# Crystals of four elements: elastic constant C11, elastic constant C12 and Young's modulus

The table below lists the elastic constant C11, elastic constant C12 and Young's modulus of 10 crystals of four elements, as calculated with PET-OMat-S in UPET. Of the quantities listed, only the mean atomic mass is obtained from the formula rather than from the calculations.

```
crystal	structure	C11 (GPa)	C12 (GPa)	mean atomic mass (u)	Young's modulus (GPa)
Ta2NbCN2	P-6m2	558.1	166	82	484.41
YSc2Ga2N5	R3m	337.6	129	39	167.15
NaVSO2	P4/mmm	318.9	85	28	184.70
Al4GaBN6	P3m1	286.9	203	23	193.85
AlInB2N4	P3m1	242.0	219	27	137.19
ZrTaInC	P-6m2	240.8	73	100	204.73
AlCo3SnS2	R-3m	219.3	64	55	167.84
GaB3SbAs3	R3m	199.7	54	56	164.34
Cd3CoAgAu3	P4mm	118.7	81	137	67.98
Be2CdHgTe4	P3m1	62.9	28	105	47.65
```

Of the crystals listed, AlInB2N4 has the highest elastic constant C12, 219 GPa, and Be2CdHgTe4 the lowest, 28 GPa. On the whole, the crystals with the higher elastic constant C11 are also those with the higher elastic constant C12. Compare YSc2Ga2N5 with AlInB2N4. The elastic constant C11 is higher for YSc2Ga2N5 (337.6 GPa, against 242.0 GPa), while the elastic constant C12 of YSc2Ga2N5 is lower (129 GPa, against 219 GPa). AlInB2N4 (elastic constant C11 242.0 GPa, elastic constant C12 219 GPa) and ZrTaInC (elastic constant C11 240.8 GPa, elastic constant C12 73 GPa) agree closely in the first property and differ clearly in the second.